## Calculated mean nearest-neighbour distance, formation energy and maximum atomic spin moment of crystals that contain copper

For each of 12 crystals that contain copper, the mean nearest-neighbour distance, formation energy and maximum atomic spin moment were calculated using PBE as implemented in VASP, and the results are collected in the following table.

| crystal | structure | mean nearest-neighbour distance (Å) | formation energy (eV/atom) | max. spin moment of an atom (μB) |
|---|---|---|---|---|
| MnCuSb | I-4m2 | 2.638 | 0.0856 | 3.9 |
| Mn2Al6Cu3Re | C2/m | 2.576 | −0.2153 | 2.4 |
| Co3NiCu4 | P4/mmm | 2.474 | 0.1439 | 1.7 |
| Co5Cu | P-3m1 | 2.468 | 0.0502 | 1.7 |
| Ni5CuRu | P-6m2 | 2.508 | 0.0897 | 0.7 |
| NiCuRh | I4mm | 2.544 | 0.0704 | 0.7 |
| GaInCuO4 | R3m | 1.998 | −1.3234 | 0.6 |
| Mg2ZnCdCu2O6 | Cm | 2.001 | −1.3793 | 0.6 |
| SrCu2B2O6 | I4/mcm | 1.600 | −1.9132 | 0.6 |
| Sr2CuWO6 | I4/m | 2.087 | −2.2556 | 0.6 |
| MgCuO2 | Pmn2_1 | 1.966 | −1.4998 | 0.5 |
| HfZnCu2O4 | P-3m1 | 1.903 | −1.4487 | 0.1 |

- On the whole, the mean nearest-neighbour distance tends to be larger where the maximum atomic spin moment is larger.
- Co3NiCu4 and NiCuRh depart from this trend: Co3NiCu4 has the larger maximum atomic spin moment (1.7 μB against 0.7 μB), yet its mean nearest-neighbour distance is smaller (2.474 Å against 2.544 Å).
- Across the table, the mean nearest-neighbour distance is largest for MnCuSb (2.638 Å) and smallest for SrCu2B2O6 (1.600 Å).